For 12 crystals that contain copper, this entry gives elastic constant C11, maximum zone-centre phonon frequency without LO shift and Debye temperature as obtained from PBEsol calculations in the unnamed code.

```
crystal      structure  C11 (GPa)  max. phonon at Γ, no LO shift (cm⁻¹)  elastic Debye temperature (K)
Al5CuWMo        P4/mmm     266.69                                 393.4                          539.4
Al2CuAg           P3m1     146.84                                 335.1                          300.9
Sr2NiCuP2        P-6m2     168.07                                 310.6                          377.4
AlCu2W          P4/mmm     311.78                                 306.8                          402.1
AlCuRu2          I-4m2     286.09                                 303.1                          391.8
Cu7Rh            Fm-3m     220.73                                 283.2                          361.0
CuSe       zinc blende      88.66                                 217.5                          166.9
CuPd2Sn         P4/mmm     214.00                                 209.4                          300.5
CuAg7            Fm-3m     152.31                                 197.0                          262.6
LaCu2           P6/mmm     118.42                                 190.6                          204.4
CuAu7            Fm-3m     192.56                                 169.1                          162.7
InCuAu2         I4/mmm     154.93                                 163.2                          154.2
```

In this set the maximum zone-centre phonon frequency without LO shift is highest for Al5CuWMo (393.4 cm⁻¹) and lowest for InCuAu2 (163.2 cm⁻¹). The maximum zone-centre phonon frequency without LO shift and the Debye temperature mostly rise together in this table. Compared with AlCuRu2, Al2CuAg has a higher maximum zone-centre phonon frequency without LO shift, 335.1 cm⁻¹ against 303.1 cm⁻¹. Even so, its Debye temperature of 300.9 K is lower than that of AlCuRu2, 391.8 K. Averaged over the 4 crystals that contain aluminium, the maximum zone-centre phonon frequency without LO shift is 334.6 cm⁻¹, against 217.6 cm⁻¹ for the rest.